**Table of formation energy and mean nearest-neighbour distance for crystals of space group Cmmm**

For 9 crystals of space group Cmmm, the formation energy and mean nearest-neighbour distance were calculated with r2SCAN using VASP, and the results are given in the following table.

| crystal | formation energy (eV/atom) | mean nearest-neighbour distance (Å) |
|---|---|---|
| ScSbO4 | -2.614 | 1.9963 |
| Ta2Se5 | -0.479 | 2.5019 |
| Sc2GaInN4 | -1.075 | 2.2008 |
| IrRuO4 | -1.094 | 1.9529 |
| Li3SbTe4 | -0.580 | 2.9853 |
| CrWO6 | -1.702 | 1.8162 |
| VCrO4 | -2.448 | 1.8918 |
| ZnPb3Te4 | -0.389 | 3.0777 |
| Zn2CdCo6Si3 | -0.196 | 2.3788 |

No crystal in the table exceeded ZnPb3Te4 in mean nearest-neighbour distance (3.0777 Å), and none fell below CrWO6 (1.8162 Å). On the whole, where the formation energy was higher, the mean nearest-neighbour distance was larger too. This tendency did not hold for CrWO6 and ScSbO4. Although CrWO6 had the higher formation energy (-1.702 eV/atom against -2.614 eV/atom), its mean nearest-neighbour distance of 1.8162 Å was smaller than the 1.9963 Å of ScSbO4.